Band gap, effective hole mass and effective electron mass calculated for crystals of three elements

Below are the calculated band gap, effective hole mass and effective electron mass of 11 crystals of three elements. All values come from GLLB-SC calculations in GPAW. All calculations start from structures relaxed with PBEsol.

```
crystal   structure  band gap (eV)  hole mass (mₑ)  electron mass (mₑ)
HfTiO4         Cmmm           4.27           2.415               1.214
LiInO2     I4_1/amd           3.80           0.976               0.346
Pb2SeS         P3m1           2.12           0.315               0.348
K2GeAs2        Ibam           2.05           1.246               1.494
Ga3BP4        P-43m           1.83           0.326               0.275
GaIn3P4        Amm2           1.37           0.218               0.102
CuAgO          Cmcm           1.33           1.034               2.022
Cd6Te5Se         Cm           1.29           0.247               0.092
BPC2         P222_1           1.16           0.328               0.414
B3P2N          Imm2           1.03           0.294               0.360
In3BP4        P-43m           1.02           0.506               0.273
```

In this set, GaIn3P4 has the smallest effective hole mass, 0.218 mₑ, and HfTiO4 the largest, 2.415 mₑ. The effective hole mass and the effective electron mass tend to rise together: a larger effective hole mass usually comes with a larger effective electron mass. The tendency fails for In3BP4 and B3P2N. Although In3BP4 has the larger effective hole mass, 0.506 mₑ against 0.294 mₑ, its effective electron mass of 0.273 mₑ is smaller than the 0.360 mₑ of B3P2N. Of the crystals in the table, 3 contain oxygen. Their mean effective hole mass is 1.475 mₑ, while the others average 0.435 mₑ.